Band gap, ionisation energy and electron affinity of films with (110) faces that contain selenium

We begin with a table of 10 films with (110) faces that contain selenium and their band gap, ionisation energy and electron affinity. The values come from calculations with PBEsol, carried out in GPAW 26.7.0.

| crystal | crystal structure | film | band gap (eV) | ionisation energy (eV) | electron affinity (eV) |
|---|---|---|---|---|---|
| SnSeS(110) | Imma | 10.6 Å | 0.517 | 5.816 | 5.298 |
| Ti3Sn3Se2S10(110) | – | 8 Å, Se at the surface | 0.554 | 6.075 | 5.521 |
| SnSe(110) | – | 8 Å, Se at the surface | 0.603 | 4.559 | 3.956 |
| Pb3SeS2(110) | I4/mmm | 9.0 Å | 0.760 | 4.401 | 3.642 |
| SnSe2(110) | I-42d | 8.2 Å | 1.125 | 5.933 | 4.807 |
| ZnCdTeSe(110) | – | 9 Å, Se at the surface | 1.257 | 5.476 | 4.218 |
| CdSe(110) | zinc blende | 4.3 Å | 1.874 | 5.708 | 3.833 |
| MgCdSe2(110) | I-42d | 10.6 Å | 1.920 | 5.995 | 4.075 |
| CaSe(110) | rock salt | 8.3 Å | 1.958 | 4.481 | 2.523 |
| BeSe(110) | zinc blende | 3.6 Å | 3.332 | 6.311 | 2.979 |

The band gap ranges from 0.517 eV for SnSeS(110) to 3.332 eV for BeSe(110). If we compare the electron affinity with the band gap, we see a general tendency for a larger electron affinity to come with a smaller band gap. The tendency is not without exceptions. Compare MgCdSe2(110) with Pb3SeS2(110): the electron affinity of MgCdSe2(110), 4.075 eV, is larger than the 3.642 eV of Pb3SeS2(110), and yet the band gap of MgCdSe2(110), 1.920 eV, is larger than that of Pb3SeS2(110), 0.760 eV. If we take the 4 crystals that contain tin, their mean band gap is 0.700 eV. For the remaining crystals it is 1.850 eV.